Band gap and formation energy of crystals that contain tellurium

For 10 crystals that contain tellurium, the band gap and formation energy were calculated with LDA using GPAW 26.7.0, and the results are given below. Unlike the other columns, the mean atomic mass was obtained from the formula alone.

\begin{tabular}{lrrr}
\hline
crystal & band gap (eV) & mean atomic mass (u) & formation energy (eV/atom) \\
\hline
ZnHg3TeSe2S (Amm2) & 0.00 & 123 & -0.269 \\
In4TeSe2S (Fmm2) & 0.00 & 97 & -0.371 \\
NaAuTe (P6\_3/mmc) & 0.00 & 116 & -0.498 \\
SrPtTeO6 (P312) & 2.40 & 56 & -1.799 \\
Hg2TeS (R3m) & 0.00 & 140 & -0.184 \\
Ge2Pb2Te3S3 (Cm) & 0.00 & 104 & -0.173 \\
GaInAg2Te4 (Ama2) & 0.00 & 114 & -0.169 \\
Zn2Hg2Te2SeS (Pmm2) & 0.00 & 112 & -0.356 \\
PtTeS (P6\_3mc) & 0.00 & 118 & -0.085 \\
Zn5CdTeSe3S2 (Cm) & 0.61 & 72 & -0.639 \\
\hline
\end{tabular}

The calculated formation energy was highest for PtTeS (-0.085 eV/atom) and lowest for SrPtTeO6 (-1.799 eV/atom). Crystals with a larger band gap mostly had a lower formation energy. Averaged over the 7 crystals that contain sulfur, the formation energy was -0.297 eV/atom. For the remaining crystals the mean was -0.822 eV/atom.